Calculations with PET-OMat-S in UPET 0.3.1 give the volume per atom, elastic constant C44 and bulk modulus listed below for 12 crystals that contain nickel.

| crystal | volume per atom (Å³) | C44 (GPa) | bulk modulus (GPa) |
|---|---|---|---|
| MnNiTeSe (P3m1) | 18.787 | 19 | 77.30 |
| Li3Ni3RuO8 (R-3m) | 9.904 | 25 | 88.18 |
| AlNi (R-3m) | 12.556 | 57 | 135.54 |
| Al4Ni3Cu2Pt (P3m1) | 14.006 | 41 | 138.44 |
| NiCu2Ag (I-4m2) | 12.956 | 68 | 141.56 |
| NiAs2O6 (P-31m) | 10.223 | 52 | 144.27 |
| CoNi2RuSi8 (R-3m) | 13.636 | 42 | 151.27 |
| Fe2Ni2AsP (R-3m) | 12.522 | 75 | 171.70 |
| FeCo2Ni (I-4m2) | 11.042 | 127 | 178.48 |
| CoNiRu (I4mm) | 11.778 | 161 | 187.42 |
| CoNiCuMo (I-4m2) | 12.031 | 104 | 213.22 |
| NiRu3 (P-6m2) | 13.173 | 114 | 262.67 |

The bulk modulus broadly follows the elastic constant C44: where the elastic constant C44 is higher, the bulk modulus is mostly higher too. The tendency does not hold for every pair. For AlNi, the elastic constant C44 is higher than for CoNi2RuSi8 (57 GPa and 42 GPa), but the bulk modulus is lower (135.54 GPa and 151.27 GPa). The highest bulk modulus in the table belongs to NiRu3, at 262.67 GPa, and the lowest to MnNiTeSe, at 77.30 GPa.

Not all of the crystals considered here are necessarily accessible, since calculations of this kind do not decide that, and some exist only on paper.